Below are 9 crystals that contain silicon. For each, the estimated Vickers hardness, longitudinal speed of sound and volume per atom are given. The values come from PET-OMAD-S calculations in UPET 0.3.1.

| crystal | structure | estimated Vickers hardness (GPa) | longitudinal speed of sound (km/s) | volume per atom (Å³) |
|---|---|---|---|---|
| SiGe3Sn2 | Imm2 | 4.34 | 4.3 | 26.0 |
| Si6GeC7 | R3m | 25.59 | 10.9 | 10.6 |
| Si8GeC | Imm2 | 8.61 | 7.8 | 18.0 |
| Si3GeSn2 | Imm2 | 4.73 | 4.9 | 24.9 |
| Si3Ge3N8 | Cc | 15.97 | 8.9 | 11.4 |
| Si3Sn5 | P-43m | 3.61 | 4.1 | 28.8 |
| Si9Sn | Imm2 | 6.50 | 6.9 | 21.2 |
| Si11Sn | Cm | 6.66 | 7.1 | 21.0 |
| Si5Ge3Sn4 | Cm | 3.77 | 4.5 | 27.4 |

Of all entries, Si6GeC7 has the highest longitudinal speed of sound: 10.9 km/s. At the other end is Si3Sn5, with 4.1 km/s. As a rule, the longitudinal speed of sound is higher where the estimated Vickers hardness is higher. The rule is not strict.

An exception: SiGe3Sn2 has a higher estimated Vickers hardness than Si5Ge3Sn4 (4.34 GPa against 3.77 GPa). Its longitudinal speed of sound is lower all the same (4.3 km/s against 4.5 km/s). Of the crystals listed, 6 contain tin. Mean longitudinal speed of sound: 5.3 km/s. Mean for the remainder: 9.2 km/s.